Crystals of four elements and their minimum direct gaps

The table holds calculated minimum direct gaps. It covers 15 crystals of four elements. The calculations used PBE in CP2K 2026.2. The atomic positions and cells were relaxed with r2SCAN before this step. The mean atomic mass is not a calculated result. It follows from the formula.

| crystal | mean atomic mass (u) | minimum direct gap (eV) |
|---|---|---|
| Zn4SiGeO8 (P3m1) | 35.0 | 1.95 |
| ZrSiGe2O6 (Amm2) | 36.1 | 3.12 |
| SrTl2PbI6 (C2/m) | 146.5 | 2.47 |
| Zn4SiSnO8 (I-4) | 38.3 | 1.94 |
| CsRbSr2Cl6 (Amm2) | 60.6 | 5.28 |
| NaMgAlSe3 (C2/c) | 51.9 | 1.26 |
| SiGeSnO6 (P1) | 35.0 | 3.26 |
| KLaHf2O6 (Pmm2) | 63.1 | 3.88 |
| Li2TaNbO6 (Pmm2) | 38.4 | 2.57 |
| NbPb2BiO6 (Amm2) | 81.2 | 1.86 |
| Zn4SiGeO8 (I-4) | 35.0 | 2.47 |
| ZrHf2TiO8 (P2) | 52.0 | 3.05 |
| Ba2NbInO6 (P4/mmm) | 57.8 | 1.44 |
| Sc2Al3InN6 (Amm2) | 30.8 | 1.73 |
| K3NaSe2O6 (P-3) | 32.9 | 4.71 |

Sorting by mean atomic mass gives no clear order in the minimum direct gap.